## Maximum atomic spin moment and maximum gap near the Fermi level of point defects in crystals that contain zinc

Given below are maximum atomic spin moment and maximum gap near the Fermi level of 7 point defects in crystals that contain zinc, as calculated with revPBE using GPAW. The geometries used here come from an earlier relaxation with PBEsol.

\begin{tabular}{lrrrr}
\hline
crystal & crystal structure & defect & max. spin moment of an atom (μB) & max. gap near the Fermi level (eV) \\
\hline
ZnN2O6 & Pa-3 & Ga-doped, cell of 36 atoms & 0.04 & 3.3 \\
MgZn2O3 & P31m & Zn vacancy (site 2 of 2), cell of 35 atoms & 0.18 & 1.8 \\
MgZn4O5 & Cm & Zn vacancy (site 3 of 4), cell of 29 atoms & 0.16 & 1.5 \\
Zn2SeS & P-4m2 & 25\% Mn & 4.14 & 1.2 \\
Zn3SO6 & R3 & Cu-doped, cell of 40 atoms & 0.54 & 1.0 \\
ZnHgSeSO8 & Pm & N-doped, cell of 24 atoms & 0.31 & 0.6 \\
Zn3Hg2Se3S2 & R3m & Hg vacancy (next to 1 S and 3 Se), cell of 29 atoms & 0.00 & 0.4 \\
\hline
\end{tabular}

The maximum atomic spin moment and the maximum gap near the Fermi level vary independently of each other in this set, as far as can be seen. Averaged over the 3 crystals that contain selenium, the maximum atomic spin moment is 1.48 μB. Over the remaining crystals it is 0.23 μB. Of all entries, Zn2SeS with 25% Mn has the largest maximum atomic spin moment (4.14 μB) and the Hg vacancy in Zn3Hg2Se3S2 the smallest (0.00 μB).